# Values of maximum atomic spin moment and maximum gap near the Fermi level in point defects in crystals that contain oxygen

Calculated maximum atomic spin moment and maximum gap near the Fermi level (method PBEsol, code SIESTA) are tabulated for 10 point defects in crystals that contain oxygen. Before these calculations, all structures were relaxed with PBE.

| crystal | crystal structure | defect | max. spin moment of an atom (μB) | max. gap near the Fermi level (eV) |
|---|---|---|---|---|
| MgV2O6 | C2/m | V vacancy, cell of 26 atoms | 0.98 | 1.50 |
| LiTaO3 | R3c | Li-on-Ta antisite, cell of 40 atoms | 0.92 | 2.85 |
| Hf2SiGeO8 | I-4 | 12.5% N | 0.74 | 2.68 |
| WO3 | ReO3 type | F interstitial, cell of 33 atoms | 0.57 | 0.38 |
| La5YO9 | R3 | N-doped, cell of 30 atoms | 0.55 | 3.13 |
| Zr3GeO8 | I-42m | Ta-doped, cell of 24 atoms | 0.50 | 3.46 |
| Li2PdO2 | Immm | 4.17% N | 0.46 | 0.54 |
| AlGaO3 | C2/m | 25% Zn | 0.22 | 2.62 |
| ZrTiO4 | I-4m2 | Sb-doped, cell of 30 atoms | 0.20 | 2.22 |
| MgHfSi2O7 | C2 | Ga-doped, cell of 33 atoms | 0.14 | 4.62 |

Sorting by maximum atomic spin moment leaves the maximum gap near the Fermi level without a recognizable pattern. In the table, the F interstitial in WO3 has the smallest maximum gap near the Fermi level, 0.38 eV, and Ga-doped MgHfSi2O7 the largest, 4.62 eV.